### The maximum gap near the Fermi level and change in volume per atom of phosphorus-doped crystals

The table summarizes PBE+D3(BJ) results from VASP 6.6.1 for the maximum gap near the Fermi level and change in volume per atom of 10 phosphorus-doped crystals.

| crystal | crystal structure | defect | max. gap near the Fermi level (eV) | change in volume (%) |
|---|---|---|---|---|
| SiS2 | Ibam | P-doped, cell of 36 atoms | 1.607 | -0.412 |
| CdH2O2 | P-3m1 | P-doped, −1.6% biaxial strain in the (0001) plane, cell of 30 atoms | 0.851 | 6.424 |
| ZrSnS4 | P3m1 | P-doped, cell of 24 atoms | 0.600 | -0.495 |
| Al4SeS3 | P3m1 | P-doped, cell of 32 atoms | 0.596 | -0.375 |
| WMoS4 | R3m | P-doped, cell of 24 atoms | 0.561 | -1.546 |
| ScAsTeSe2 | R3m | P-doped, cell of 35 atoms | 0.413 | -1.997 |
| WMoSe4 | P-6m2 | P-doped, cell of 24 atoms | 0.403 | -1.389 |
| Mo2TeS3 | Cm | P-doped, cell of 24 atoms | 0.360 | -3.077 |
| Sb4Te3Se3 | P1 | P-doped, cell of 30 atoms | 0.239 | -2.847 |
| Mo2SeS3 | P-3m1 | P-doped, cell of 36 atoms | 0.201 | -0.612 |

The maximum gap near the Fermi level and the change in volume per atom tend to rise together, with a larger maximum gap near the Fermi level generally accompanied by a larger change in volume per atom. Still, there are departures from the trend, such as P-doped ScAsTeSe2 and P-doped Mo2SeS3. Here P-doped ScAsTeSe2 has the larger maximum gap near the Fermi level, at 0.413 eV against 0.201 eV, while its change in volume per atom is smaller, at -1.997 % against -0.612 %. Splitting the table helps here: the 5 crystals that contain selenium average 0.370 eV in maximum gap near the Fermi level, the remaining ones 0.796 eV.